Using the unnamed code at the r2SCAN level, I obtained the minimum direct gap, minimum optical phonon frequency and elastic constant C33 of 11 crystals that contain oxygen, as listed below.

| crystal | structure | minimum direct gap (eV) | min. optical phonon at Γ (cm⁻¹) | C33 (GPa) |
|---|---|---|---|---|
| ScAl3O6 | R-3 | 5.81 | 182.5 | 339.5 |
| ScInO3 | R32 | 3.77 | 161.8 | 249.0 |
| ScInO3 | R3c | 3.51 | 145.3 | 244.6 |
| GeO2 | P3_221 | 4.27 | 120.9 | 111.3 |
| SnO2 | rutile | 1.77 | 118.3 | 437.8 |
| Zr4HfO10 | I4/m | 4.19 | 113.9 | 571.0 |
| SnO2 | P3_221 | 2.43 | 100.6 | 46.0 |
| LaAgO2 | R-3m | 3.46 | 84.3 | 191.5 |
| Ca4BiSbO | I4mm | 1.53 | 70.5 | 65.2 |
| K3Ta2NbO9 | P4/mmm | 2.66 | -186.7 | 448.7 |
| Cs2TaNbO6 | P4/mmm | 1.71 | -377.4 | 364.9 |

The elastic constant C33 is highest for Zr4HfO10, with 571.0 GPa, and lowest for SnO2 (P3_221), with 46.0 GPa. I looked for a connection between the elastic constant C33 and the minimum direct gap but see none that is clear. In the table I list one phonon frequency as negative. That is how an imaginary frequency is written, and it means the structure is not stable in this form. Some of these crystals exist only on paper, and calculations like mine do not show which of them can be made.